Data for crystals of space group Pbcn: band gaps

For 9 crystals of space group Pbcn, the band gaps were calculated with PBE, using SIESTA 5.4.2. The values are given in the table below. The structures used here were obtained beforehand by relaxation with PBEsol. The mean atomic mass is determined by the formula alone and does not come from the calculations.

| crystal | mean atomic mass (u) | band gap (eV) |
|---|---|---|
| Al2O3 | 20 | 5.533 |
| ZrO2 | 41 | 3.710 |
| TaAlO4 | 45 | 3.299 |
| TiO2 | 27 | 2.656 |
| GeO2 | 35 | 1.755 |
| SnO2 | 50 | 1.102 |
| In2O3 | 56 | 0.962 |
| Mo2C | 68 | 0.000 |
| Ta2B | 124 | 0.000 |

Crystals with a larger band gap mostly have a lower mean atomic mass. ZrO2 and TiO2 run against this tendency. Although ZrO2 has the larger band gap (3.710 eV, compared with 2.656 eV for TiO2), its mean atomic mass of 41 u is higher than the 27 u of TiO2. Another deviation is observed for TaAlO4 relative to GeO2. The band gap of TaAlO4 is larger (3.299 eV versus 1.755 eV), whereas the mean atomic mass of TaAlO4, at 45 u, is higher than that of GeO2, at 35 u.